### Table of maximum gap near the Fermi level, outward shift of the neighbours and maximum shift of a host atom for point defects in crystals that contain cadmium

The maximum gap near the Fermi level, outward shift of the neighbours and maximum shift of a host atom given below were computed for 19 point defects in crystals that contain cadmium at the r2SCAN level, with VASP used for all runs.

\begin{tabular}{lrrrrr}
\hline
crystal & crystal structure & defect & max. gap near the Fermi level (eV) & mean outward shift of neighbours (Å) & max. shift of a host atom (Å) \\
\hline
Mg4ZnCdO6 & P2/m & O vacancy (site 2 of 4), cell of 23 atoms & 2.19 & -0.03 & 0.29 \\
MgCdS2 & R-3m & Mg-on-Cd antisite, cell of 28 atoms & 2.05 & -0.06 & 0.06 \\
MgZnCd4Se6 & Cm & Se vacancy (site 5 of 6), cell of 35 atoms & 1.87 & -0.33 & 0.66 \\
CdSe & zinc blende & Se vacancy, cell of 31 atoms & 1.78 & -0.47 & 0.47 \\
Cd2WMoO8 & P2 & O vacancy (site 4 of 4), cell of 23 atoms & 1.66 & 0.25 & 0.88 \\
MgCdTe2 & P3m1 & Te vacancy (next to 3 Cd and 1 Mg), cell of 35 atoms & 1.57 & -0.19 & 1.44 \\
Cd5Te4S & R3m & Cd vacancy (site 2 of 5), cell of 29 atoms & 1.34 & 0.11 & 0.31 \\
Mg3CdTeS3 & P3m1 & Cd-on-Mg antisite (next to 1 S and 3 Te), cell of 32 atoms & 1.31 & 0.07 & 0.07 \\
Cd4Hg2Se3S3 & Cm & Se vacancy (next to 3 Cd and 1 Hg), cell of 23 atoms & 1.30 & -0.21 & 1.92 \\
CdTe & zinc blende & Cd-on-Te antisite, cell of 32 atoms & 1.08 & 0.01 & 0.01 \\
Cd2HgTe3 & I-4m2 & Te vacancy (next to 2 Cd and 2 Hg), cell of 29 atoms & 1.03 & -0.24 & 2.37 \\
In2CdSe4 & P-42m & Cd vacancy, cell of 27 atoms & 0.80 & -0.52 & 0.71 \\
MgZn4CdO6 & P3m1 & Mg-on-Zn antisite (site 4 of 4), cell of 36 atoms & 0.73 & -0.02 & 0.03 \\
Cd5Te2SeS2 & R3m & Te vacancy (site 1 of 2), cell of 29 atoms & 0.68 & -0.41 & 0.69 \\
Cd6Te2Se3S & P3m1 & Te vacancy (site 1 of 2), cell of 35 atoms & 0.52 & -0.39 & 0.71 \\
NaCdP & P6\_3mc & Cd vacancy, cell of 23 atoms & 0.50 & 0.03 & 0.20 \\
CdPbTeSe & R3m & Te-on-Cd antisite, cell of 28 atoms & 0.46 & 0.11 & 0.15 \\
CdGeAs2 & I-42d & Cd vacancy, cell of 31 atoms & 0.34 & -0.28 & 0.31 \\
HgCdTe2 & P3m1 & Cd vacancy, cell of 35 atoms & 0.31 & -0.25 & 0.31 \\
\hline
\end{tabular}

Of all entries, the O vacancy in Mg4ZnCdO6 has the largest maximum gap near the Fermi level, at 2.19 eV, while the Cd vacancy in HgCdTe2 has the smallest maximum gap near the Fermi level, at 0.31 eV. Within this table, outward shift of the neighbours cannot be predicted from maximum gap near the Fermi level in any evident way.